Films with (001) faces that contain oxygen and their calculated mean nearest-neighbour distance and surface energy

For 10 films with (001) faces that contain oxygen we calculated the mean nearest-neighbour distance and surface energy with MACE-MPA-0 in MACE 0.3.16, and the table collects the results.

```
crystal       crystal structure    film  mean nearest-neighbour distance (Å)  surface energy (J/m²)
BaTeO3(001)              P2_1/m   6.8 Å                               2.0724                  0.187
HfO2(001)                rutile   4.8 Å                               2.0029                  2.241
ZrO2(001)              P4_2/mnm   6.5 Å                               1.9841                  1.209
LaNbO4(001)              I4_1/a   8.6 Å                               1.9803                  0.691
ScTaO4(001)                C2/m  13.0 Å                               1.9491                  0.625
MgNb2O5(001)               Cmcm   9.8 Å                               1.9285                  0.642
IrO2(001)                rutile   6.4 Å                               1.9210                  2.042
NbGaO4(001)                P2/c   9.9 Å                               1.9161                  0.953
TiO2(001)                P2_1/c  12.3 Å                               1.8583                  0.414
BiVO4(001)               I4_1/a   8.7 Å                               1.8559                  0.316
```

Sorting by mean nearest-neighbour distance tells you little about the surface energy. The two don't follow each other in any obvious way in this set. Of all the crystals here, HfO2(001) has the highest surface energy, at 2.241 J/m², and BaTeO3(001) has the lowest, at 0.187 J/m². Take IrO2(001) and NbGaO4(001), with mean nearest-neighbour distance values of 1.9210 Å and 1.9161 Å. Those are nearly the same, but the surface energy comes out as 2.042 J/m² for IrO2(001) and 0.953 J/m² for NbGaO4(001).